# Maximum zone-centre phonon frequency without LO shift and density computed for crystals with the rock-salt structure

For 10 crystals with the rock-salt structure we calculated the maximum zone-centre phonon frequency without LO shift and density with PET-OMat-S+D3(BJ), using UPET, and the results are collected in the table below.

```
crystal,"max. phonon at Γ, no LO shift (cm⁻¹)",density (g/cm³)
YN,188.83,5.9
KBr,116.45,2.8
RbBr,86.98,3.4
BaO,106.39,5.9
BaTe,95.20,5.1
BaSe,107.09,5.0
AgBr,88.98,6.6
BaS,146.52,4.3
NaBr,146.84,3.3
CsBr,72.36,3.7
```

AgBr stands out with the highest density, 6.6 g/cm³, whereas the lowest value, 2.8 g/cm³, is found for KBr. Sorting the crystals by maximum zone-centre phonon frequency without LO shift gives no clear ordering of the density.